Below are the minimum optical phonon frequency, maximum zone-centre phonon frequency without LO shift, formation energy and mean nearest-neighbour distance of 7 crystals that contain lanthanum. Every value was computed with PET-OMat-S using UPET 0.3.1.

| crystal | structure | min. optical phonon at Γ (cm⁻¹) | max. phonon at Γ, no LO shift (cm⁻¹) | formation energy (eV/atom) | mean nearest-neighbour distance (Å) |
|---|---|---|---|---|---|
| LaTaZn2N4 | I-4m2 | -202 | 623 | -0.52 | 2.1783 |
| LaCoAuGe2 | I-4m2 | 65 | 214 | -0.52 | 2.6905 |
| LaNi2PbS6 | Fm-3m | -149 | 369 | -0.55 | 2.4695 |
| LaAu2 | P6/mmm | 52 | 125 | -0.84 | 2.9551 |
| LaMg2TaN4 | I-4m2 | -223 | 623 | -0.99 | 2.1944 |
| La2MnAlSe6 | Fm-3m | -103 | 287 | -1.06 | 2.6631 |
| BaLa3Sb3S | P-6m2 | 40 | 251 | -1.24 | 3.0576 |

There is a general tendency here: where the maximum zone-centre phonon frequency without LO shift is higher, the mean nearest-neighbour distance is usually smaller. This does not hold for BaLa3Sb3S and LaCoAuGe2. The maximum zone-centre phonon frequency without LO shift of BaLa3Sb3S is higher (251 cm⁻¹ against 214 cm⁻¹), but its mean nearest-neighbour distance of 3.0576 Å is larger than the 2.6905 Å of LaCoAuGe2. Of all the entries, BaLa3Sb3S comes out with the largest mean nearest-neighbour distance (3.0576 Å) and LaTaZn2N4 with the smallest mean nearest-neighbour distance (2.1783 Å). As is usual, the table gives imaginary phonon frequencies as negative values. Any structure with such a value is not stable in this form.